This table covers 11 point defects in crystals that contain antimony. The change in volume per atom and density of states near the Fermi level shown for each were calculated with r2SCAN, with the unnamed code as the code.

```
crystal      crystal structure                      defect  change in volume (%)  DOS within 0.4 eV of the Fermi level (states/eV per atom)
Al4SbP3                    R3m  Zn-doped, cell of 32 atoms                  −0.6                                                       0.07
Ga6InSb5As2                R3m                       5% Se                  −0.1                                                       0.08
Ga2BiSb                    R3m                    14.3% Te                   0.7                                                       0.13
La2SbTe3                P4/nmm                     16.7% P                  −4.0                                                       0.21
Sb                        R-3m                    1.85% Au                  −2.0                                                       0.23
HgGeSb2                    R3m  Sn-doped, cell of 28 atoms                  −0.5                                                       0.30
Mg6CuSb                   Amm2                    4.17% In                   0.0                                                       0.31
SnSb2Te2S2                R-3m                    14.3% Ag                  −1.3                                                       0.31
NaFe4Sb12                 Im-3                      25% Ni                  −1.3                                                       0.31
NiSb                 NiAs type  Ge-doped, cell of 32 atoms                  −1.3                                                       0.47
Ba2SrPt3Sb3                R32  Bi-doped, cell of 36 atoms                   0.5                                                       0.52
```

In this table there is no clear relation between the density of states near the Fermi level and the change in volume per atom. For the density of states near the Fermi level, the range runs from 0.07 states/eV per atom for Zn-doped Al4SbP3 up to 0.52 states/eV per atom for Bi-doped Ba2SrPt3Sb3.